Calculated mean nearest-neighbour distance, density and Fermi velocity of crystals of three elements

Using SIESTA with PBE, the mean nearest-neighbour distance, density and Fermi velocity were calculated for 7 crystals of three elements, and the table below gives the values.

```
crystal  structure  mean nearest-neighbour distance (Å)  density (g/cm³)  mean Fermi velocity (×10⁵ m/s)
Co2IrRu       C2/m                                 2.59           13.446                            3.23
AlCuO2        P3m1                                 1.84            4.427                            1.16
ScNbGe2       Amm2                                 2.71            6.430                            3.49
TaCu2Ir     P4/mmm                                 2.64           14.608                            3.58
In2SbAs       R-3m                                 2.95            6.595                            7.93
Cu2SbBr       R-3m                                 2.73            6.858                            6.96
Ni2HN        P-4m2                                 1.75            6.517                            1.80
```

With 2.95 Å, In2SbAs shows the largest mean nearest-neighbour distance of the set, whereas Ni2HN, at 1.75 Å, shows the smallest mean nearest-neighbour distance. In most cases, a crystal with a larger mean nearest-neighbour distance also has a higher Fermi velocity. AlCuO2 and Ni2HN run against this tendency: the mean nearest-neighbour distance of AlCuO2 is larger (1.84 Å against 1.75 Å), yet its Fermi velocity is lower (1.16 ×10⁵ m/s against 1.80 ×10⁵ m/s). For ScNbGe2, the mean nearest-neighbour distance is 2.71 Å and the Fermi velocity is 3.49 ×10⁵ m/s. For Cu2SbBr, the mean nearest-neighbour distance is nearly the same at 2.73 Å, while the Fermi velocity is clearly different at 6.96 ×10⁵ m/s.